Table of band gap and volume per atom for crystals that contain selenium

The following band gap and volume per atom of 19 crystals that contain selenium come from calculations I ran in SIESTA 5.4.2 with PW91.

| crystal | band gap (eV) | volume per atom (Å³) |
|---|---|---|
| TiSe (WC type) | 0.000 | 17.7 |
| Be2HgSeS2 (Imm2) | 1.238 | 18.7 |
| Zn8SeS7 (P3m1) | 1.627 | 20.4 |
| Zn5SeS4 (R3m) | 1.597 | 20.6 |
| PdSe2 (Pa-3) | 0.000 | 20.8 |
| MgZn4SeS4 (R3m) | 1.654 | 21.8 |
| ZnCu2SnSe2S2 (P-4) | 0.000 | 22.3 |
| Mg5SeS4 (R3m) | 2.708 | 24.4 |
| Mg3SeS2 (P3m1) | 2.665 | 24.8 |
| Mg2HgSeS2 (Imm2) | 1.324 | 26.0 |
| Mg3CdTe3Se (P4/mmm) | 0.000 | 26.3 |
| HgAl2Se4 (I-4) | 1.573 | 26.9 |
| CdHg3Te3Se (P4/mmm) | 0.000 | 27.6 |
| MgCd4Te2Se3 (R3m) | 0.358 | 31.8 |
| MgHg4Te2Se3 (R3m) | 0.000 | 32.5 |
| CdHgTeSe (R3m) | 0.000 | 33.3 |
| RbAuSe (Cmcm) | 1.735 | 33.6 |
| BaSe (rock salt) | 2.372 | 37.0 |
| Rb2Se (antifluorite) | 1.960 | 42.7 |

At the top end of volume per atom is Rb2Se with 42.7 Å³. At the bottom end is TiSe with 17.7 Å³. The volume per atom and the band gap do not follow each other in any clear way here. The 8 crystals that contain sulfur have a mean volume per atom of 22.4 Å³, against 30.0 Å³ for the others.